## Crystals of space group R-3: band gaps

This table covers 8 crystals of space group R-3. It shows band gaps. These were computed with WC, using FLEUR MaX-R8.1. The structures used here come from an earlier relaxation with PBEsol. Unlike the other columns, the mean atomic mass is not computed. The formula gives it.

```
crystal	mean atomic mass (u)	band gap (eV)
ZnMoO3	41.87	0.0
Li8ZrO6	16.18	5.0
Li8TiO6	13.29	3.4
SnPb6S7	113.31	0.0
CaTiO3	27.19	3.7
TiZnO3	32.25	3.1
Li8HfO6	22.00	5.4
Li2NbSbO6	32.45	2.8
```

The band gap rises down the group in Li8TiO6 3.4 eV, Li8ZrO6 5.0 eV, Li8HfO6 5.4 eV. There is no step where it falls. Crystals with a higher mean atomic mass mostly have a smaller band gap.

Compare Li8HfO6 with Li8TiO6. Li8HfO6 has the higher mean atomic mass: 22.00 u against 13.29 u. Its band gap is larger, though: 5.4 eV against 3.4 eV. Split the table in two. The 4 crystals that contain lithium have a mean band gap of 4.2 eV. The rest have a mean of 1.7 eV.